Here are 14 crystals of space group I-4. For each I give the elastic constant C13, minimum optical phonon frequency and elastic constant C11 as I calculated them at the PET-MAD-S 1.6 level with UPET.

```
crystal     C13 (GPa)  min. optical phonon at Γ (cm⁻¹)  C11 (GPa)
Li2AlInTe4       22.7                             48.9         36
Li2AlGaTe4       23.7                             49.4         40
Li2AlInSe4       30.8                             73.8         50
AlInAg2Te4       37.4                             31.0         55
MgAg2GeS4        48.2                             34.2         68
SiSnPb2As4       33.8                             22.6         86
TaZn2BAs4        65.5                             71.6        100
ZnCdSi2As4       49.4                             64.6        103
Mg2SiSnN4       125.2                            235.7        227
MgGa2GeN4       134.1                            210.0        254
AlGa4N5         148.8                            197.5        318
Si4PbC5         129.9                            184.6        361
Si4SnC5         122.4                            230.7        373
Si4GeC5         123.5                            278.6        392
```

As far as I can see, minimum optical phonon frequency and elastic constant C11 tend to rise together here. An exception I noticed is Li2AlGaTe4: its minimum optical phonon frequency of 49.4 cm⁻¹ is above the 22.6 cm⁻¹ of SiSnPb2As4, but its elastic constant C11, 40 GPa, is lower than the 86 GPa I get for SiSnPb2As4. I see this again for Mg2SiSnN4 against Si4PbC5. The values of 235.7 cm⁻¹ and 184.6 cm⁻¹ make Mg2SiSnN4 the one with the higher minimum optical phonon frequency, whereas its elastic constant C11, at 227 GPa, is lower than the value for Si4PbC5, 361 GPa.